# Results for crystals of space group I4/mmm: densities of states near the Fermi level

This table covers 18 crystals of space group I4/mmm. Their densities of states near the Fermi level come from MS2 calculations run in VASP. Before these calculations, all structures had been relaxed with PBEsol. No calculation enters the mean atomic mass, which the formula alone fixes.

```json
[
  {"crystal": "CeCu2Si2", "mean atomic mass (u)": 64.7, "DOS within 0.2 eV of the Fermi level (states/eV per atom)": 1.053},
  {"crystal": "Co", "mean atomic mass (u)": 58.9, "DOS within 0.2 eV of the Fermi level (states/eV per atom)": 0.917},
  {"crystal": "CeCo2Si2", "mean atomic mass (u)": 62.8, "DOS within 0.2 eV of the Fermi level (states/eV per atom)": 0.808},
  {"crystal": "W4N3", "mean atomic mass (u)": 111.1, "DOS within 0.2 eV of the Fermi level (states/eV per atom)": 0.664},
  {"crystal": "LaFe2Pb2", "mean atomic mass (u)": 133.0, "DOS within 0.2 eV of the Fermi level (states/eV per atom)": 0.615},
  {"crystal": "YNi2Si2", "mean atomic mass (u)": 52.5, "DOS within 0.2 eV of the Fermi level (states/eV per atom)": 0.608},
  {"crystal": "FePt2", "mean atomic mass (u)": 148.7, "DOS within 0.2 eV of the Fermi level (states/eV per atom)": 0.599},
  {"crystal": "CaNi2Ge2", "mean atomic mass (u)": 60.5, "DOS within 0.2 eV of the Fermi level (states/eV per atom)": 0.597},
  {"crystal": "Mn3Sn", "mean atomic mass (u)": 70.9, "DOS within 0.2 eV of the Fermi level (states/eV per atom)": 0.492},
  {"crystal": "Al4Co", "mean atomic mass (u)": 33.4, "DOS within 0.2 eV of the Fermi level (states/eV per atom)": 0.389},
  {"crystal": "Al4Ni", "mean atomic mass (u)": 33.3, "DOS within 0.2 eV of the Fermi level (states/eV per atom)": 0.343},
  {"crystal": "Al4Cu", "mean atomic mass (u)": 34.3, "DOS within 0.2 eV of the Fermi level (states/eV per atom)": 0.334},
  {"crystal": "Al4Ag", "mean atomic mass (u)": 43.2, "DOS within 0.2 eV of the Fermi level (states/eV per atom)": 0.320},
  {"crystal": "Zn3Te2S", "mean atomic mass (u)": 80.6, "DOS within 0.2 eV of the Fermi level (states/eV per atom)": 0.224},
  {"crystal": "Hf4NbC5", "mean atomic mass (u)": 86.7, "DOS within 0.2 eV of the Fermi level (states/eV per atom)": 0.197},
  {"crystal": "Ti4TaC5", "mean atomic mass (u)": 43.2, "DOS within 0.2 eV of the Fermi level (states/eV per atom)": 0.196},
  {"crystal": "Zr4TaC5", "mean atomic mass (u)": 60.6, "DOS within 0.2 eV of the Fermi level (states/eV per atom)": 0.186},
  {"crystal": "Hf4TaC5", "mean atomic mass (u)": 95.5, "DOS within 0.2 eV of the Fermi level (states/eV per atom)": 0.175}
]
```

CeCu2Si2 has the highest density of states near the Fermi level, 1.053 states/eV per atom, while Hf4TaC5 has the lowest, 0.175 states/eV per atom. No clear link between the mean atomic mass and the density of states near the Fermi level appears in these data. The density of states near the Fermi level decreases step by step along Ti4TaC5 0.196 states/eV per atom, Zr4TaC5 0.186 states/eV per atom, Hf4TaC5 0.175 states/eV per atom, where only one element changes down a group.